Below are the formation energy and volume per atom of 8 crystals that contain silicon, as calculated using r2SCAN in GPAW. Mean atomic mass is included for reference. It is set by the formula and is not a calculated quantity.

| crystal | structure | mean atomic mass (u) | formation energy (eV/atom) | volume per atom (Å³) |
|---|---|---|---|---|
| ZrTiV4Si12 | P2 | 37.77 | -0.44 | 13.525 |
| Ti2SiGe3 | C2 | 56.95 | -0.42 | 15.342 |
| TaW3Si8 | Immm | 79.76 | -0.31 | 13.730 |
| Ta6SiGe | Pm-3 | 148.30 | -0.24 | 16.854 |
| ZnSiSbAs | I2_12_12_1 | 72.54 | -0.12 | 24.294 |
| Si5Ge3 | Cmm2 | 44.79 | 0.01 | 21.137 |
| SiGe2 | Cmcm | 57.78 | 0.03 | 21.910 |
| TaSiSnC | Pmm2 | 84.94 | 0.54 | 16.892 |

For volume per atom, the extremes are ZnSiSbAs at 24.294 Å³ and ZrTiV4Si12 at 13.525 Å³, the former being the largest and the latter the smallest in the table. Crystals whose volume per atom is larger mostly show a higher formation energy as well. ZnSiSbAs and TaSiSnC are an exception: the volume per atom of ZnSiSbAs is larger (24.294 Å³ against 16.892 Å³), but its formation energy of -0.12 eV/atom is lower than that of TaSiSnC (0.54 eV/atom).